I used the unnamed code with r2SCAN+D3(BJ)-ATM to calculate the minimum direct gap and formation energy of the 9 crystals that contain phosphorus in this table.

| crystal | structure | minimum direct gap (eV) | formation energy (eV/atom) |
|---|---|---|---|
| AlGa3As2P2 | Cm | 1.729 | -0.53 |
| Al3GaSb2AsP | Pm | 1.153 | -0.38 |
| Mg2VGaP4 | I-4 | 0.746 | -0.42 |
| CsCd4P3 | R-3m | 0.320 | -0.29 |
| MoPBr | P6_3mc | 0.609 | -0.34 |
| Al2InBP4 | R3m | 0.531 | -0.31 |
| In2AsP | Pmn2_1 | 0.565 | -0.37 |
| SrCaZn4P4 | C2/m | 1.377 | -0.85 |
| Sr2ZnAsP | Cmc2_1 | 0.948 | -1.15 |

I get the largest minimum direct gap for AlGa3As2P2, at 1.729 eV, and the smallest minimum direct gap for CsCd4P3, at 0.320 eV. On the whole, the minimum direct gap is smaller where the formation energy is higher.

I note AlGa3As2P2 against Sr2ZnAsP as an exception: the formation energy is -0.53 eV/atom vs. -1.15 eV/atom, so the formation energy of AlGa3As2P2 is higher, while its minimum direct gap, 1.729 eV, is larger than the 0.948 eV I get for Sr2ZnAsP. Mean minimum direct gap: 1.209 eV for the 3 crystals that contain gallium, 0.725 eV for the others.